Calculated values of maximum atomic spin moment and lattice parameter c are given below for 6 crystals with the rock-salt structure. All calculations used PBEsol and were run in VASP.

```json
[
  {"crystal": "FeN", "max. spin moment of an atom (μB)": 1.989, "c (Å)": 4.01},
  {"crystal": "NdSb", "max. spin moment of an atom (μB)": 3.004, "c (Å)": 6.30},
  {"crystal": "HoBi", "max. spin moment of an atom (μB)": 3.544, "c (Å)": 6.26},
  {"crystal": "DyBi", "max. spin moment of an atom (μB)": 4.625, "c (Å)": 6.29},
  {"crystal": "TbBi", "max. spin moment of an atom (μB)": 5.701, "c (Å)": 6.28},
  {"crystal": "GdSb", "max. spin moment of an atom (μB)": 6.789, "c (Å)": 6.17}
]
```

- The maximum atomic spin moment and the lattice parameter c do not appear to be related in any consistent way here.
- For the 3 entries that contain bismuth, the mean lattice parameter c is 6.28 Å. The remaining entries have a mean of 5.49 Å.
- At the top of the range for lattice parameter c is NdSb, with 6.30 Å. At the bottom is FeN, with 4.01 Å.